**Computed band gap, shear modulus, Poisson's ratio and maximum zone-centre phonon frequency without LO shift, crystals of space group Imm2**

The table below lists the band gap, shear modulus, Poisson's ratio and maximum zone-centre phonon frequency without LO shift of 7 crystals of space group Imm2, which we calculate with LDA in SIESTA.

\begin{tabular}{lrrrr}
\hline
crystal & band gap (eV) & shear modulus (GPa) & Poisson's ratio & max. phonon at Γ, no LO shift (cm⁻¹) \\
\hline
ZnCd2Hg2Se5 & 0.0 & 14 & 0.397 & 221 \\
TaNbP2 & 0.0 & 120 & 0.270 & 410 \\
NbNiPt & 0.0 & 92 & 0.346 & 231 \\
NiPtMo & 0.0 & 132 & 0.312 & 236 \\
ZnCd2Hg2Te5 & 0.2 & 15 & 0.365 & 189 \\
Cd3Te2Se & 0.5 & 15 & 0.365 & 196 \\
Zn3Te2Se & 1.1 & 24 & 0.313 & 230 \\
\hline
\end{tabular}

For maximum zone-centre phonon frequency without LO shift, the values run between 189 cm⁻¹ for ZnCd2Hg2Te5 and 410 cm⁻¹ for TaNbP2. Most crystals that have a higher maximum zone-centre phonon frequency without LO shift also show a higher shear modulus.

The tendency does not hold for ZnCd2Hg2Se5 and ZnCd2Hg2Te5. With 221 cm⁻¹ against 189 cm⁻¹, ZnCd2Hg2Se5 has the higher maximum zone-centre phonon frequency without LO shift, yet its shear modulus (14 GPa) is lower than that of ZnCd2Hg2Te5 (15 GPa). A mean maximum zone-centre phonon frequency without LO shift of 202 cm⁻¹ holds for the 3 crystals that contain cadmium, against 277 cm⁻¹ for the remaining ones.